## Crystals of space group R-3 that contain oxygen and their elastic constant C13, effective electron mass, elastic constant C33 and elastic constant C12

The following table contains calculated values: the elastic constant C13, effective electron mass, elastic constant C33 and elastic constant C12 of 14 crystals of space group R-3 that contain oxygen, obtained with PBEsol in VASP 6.6.1.

<table>
<tr><th>crystal</th><th>C13 (GPa)</th><th>electron mass (mₑ)</th><th>C33 (GPa)</th><th>C12 (GPa)</th></tr>
<tr><td>TlSbO3</td><td>11.19</td><td>0.67</td><td>14</td><td>62.38</td></tr>
<tr><td>CaMgGe2O6</td><td>35.57</td><td>0.40</td><td>176</td><td>84.81</td></tr>
<tr><td>Al3InO6</td><td>75.47</td><td>0.37</td><td>301</td><td>104.02</td></tr>
<tr><td>SnSiO3</td><td>7.70</td><td>0.86</td><td>23</td><td>69.83</td></tr>
<tr><td>MgSiO3</td><td>80.21</td><td>0.39</td><td>352</td><td>147.18</td></tr>
<tr><td>CaPbC2O6</td><td>59.02</td><td>1.19</td><td>73</td><td>64.57</td></tr>
<tr><td>Li2TaSbO6</td><td>109.68</td><td>0.64</td><td>288</td><td>60.27</td></tr>
<tr><td>YAl3O6</td><td>73.71</td><td>0.56</td><td>320</td><td>97.98</td></tr>
<tr><td>Al3GaO6</td><td>77.93</td><td>0.38</td><td>311</td><td>120.82</td></tr>
<tr><td>Mg6WSO12</td><td>104.14</td><td>3.20</td><td>249</td><td>84.04</td></tr>
<tr><td>Y2ScAlO6</td><td>60.50</td><td>0.83</td><td>243</td><td>139.05</td></tr>
<tr><td>Na2SnTeO6</td><td>82.49</td><td>0.54</td><td>225</td><td>91.11</td></tr>
<tr><td>Si3GeO8</td><td>208.15</td><td>0.38</td><td>550</td><td>159.33</td></tr>
<tr><td>ZnSiO3</td><td>99.76</td><td>0.33</td><td>310</td><td>163.09</td></tr>
</table>

Of the crystals listed, Mg6WSO12 has the largest effective electron mass, 3.20 mₑ, and ZnSiO3 the smallest, 0.33 mₑ. A tendency can be seen in the table: a higher elastic constant C12 mostly comes with a smaller effective electron mass. An exception is Y2ScAlO6. Its elastic constant C12 of 139.05 GPa exceeds the 84.81 GPa of CaMgGe2O6, but its effective electron mass, 0.83 mₑ, is larger than that of CaMgGe2O6, 0.40 mₑ. The tendency is also not followed by Mg6WSO12 and Li2TaSbO6. In this pair it is Mg6WSO12 that has the higher elastic constant C12, at 84.04 GPa compared with 60.27 GPa for Li2TaSbO6. Its effective electron mass, however, is larger, amounting to 3.20 mₑ as against 0.64 mₑ.